For 15 crystals that contain ruthenium, the density of states near the Fermi level and mean nearest-neighbour distance were calculated with r2SCAN+rVV10 in VASP and are given below. The mean atomic mass is not a result of the calculations. It follows from the formula.

| crystal | DOS within 0.2 eV of the Fermi level (states/eV per atom) | mean nearest-neighbour distance (Å) | mean atomic mass (u) |
|---|---|---|---|
| PtRu2 (CdI2 type) | 1.0 | 2.615 | 132 |
| IrRu3 (Pmm2) | 0.8 | 2.648 | 124 |
| NbRu (CsCl type) | 1.5 | 2.741 | 97 |
| AlRu7 (Fm-3m) | 1.1 | 2.675 | 92 |
| CuRu2 (CdI2 type) | 1.1 | 2.604 | 89 |
| AlRu2Mo (Heusler) | 0.9 | 2.630 | 81 |
| Nb3V3Ru2 (R3m) | 0.6 | 2.640 | 79 |
| TiRu (CsCl type) | 0.2 | 2.654 | 74 |
| Ru3Si2 (P-6m2) | 0.9 | 2.416 | 72 |
| V3Ru (Cmcm) | 0.5 | 2.540 | 63 |
| RuSi2 (fluorite) | 0.7 | 2.441 | 52 |
| RuO2 (I4_1/amd) | 0.6 | 1.965 | 44 |
| RuO2 (rutile) | 0.5 | 1.930 | 44 |
| Ni2RuSi6 (I4/mmm) | 0.3 | 2.344 | 43 |
| KScRu2O6 (P4/mmm) | 0.5 | 2.063 | 38 |

NbRu has the highest density of states near the Fermi level in the table (1.5 states/eV per atom), and TiRu has the lowest density of states near the Fermi level (0.2 states/eV per atom). Where the density of states near the Fermi level is higher, the mean atomic mass is usually higher too. RuO2 (I4_1/amd) and TiRu do not follow this: RuO2 (I4_1/amd) has the higher density of states near the Fermi level (0.6 states/eV per atom against 0.2 states/eV per atom), but its mean atomic mass is lower (44 u against 74 u). CuRu2 and IrRu3 also depart from the trend. The density of states near the Fermi level of CuRu2 is higher, 1.1 states/eV per atom compared with 0.8 states/eV per atom, but its mean atomic mass of 89 u is lower than the 124 u of IrRu3.